We calculated the densities of states near the Fermi level of 15 crystals of space group R3m that contain carbon with r2SCAN+SOC in the unnamed code. The table collects the results. All crystal structures were relaxed beforehand with r2SCAN. Mean atomic masses are taken from the formulas, not from the calculations.

```
crystal  mean atomic mass (u)  DOS within 0.2 eV of the Fermi level (states/eV per atom)
TiVC                       37                                                       0.83
TiNbC                      51                                                       0.70
TiMoC                      52                                                       0.68
TiTaC                      80                                                       0.65
TiWMoC2                    70                                                       0.65
HfWMoC2                    96                                                       0.64
ZrNbC                      65                                                       0.63
HfNbC                      94                                                       0.62
TaWMoC2                    97                                                       0.50
TiMoCN                     42                                                       0.37
TiWCN                      64                                                       0.32
HfVWC2                     87                                                       0.30
HfTiWC2                    87                                                       0.23
NbAlC                      44                                                       0.19
GeSnC3                     45                                                       0.05
```

Of all entries, TiVC has the highest density of states near the Fermi level and GeSnC3 the lowest density of states near the Fermi level, with 0.83 states/eV per atom and 0.05 states/eV per atom. Across the table, the density of states near the Fermi level gives no clear indication of the mean atomic mass.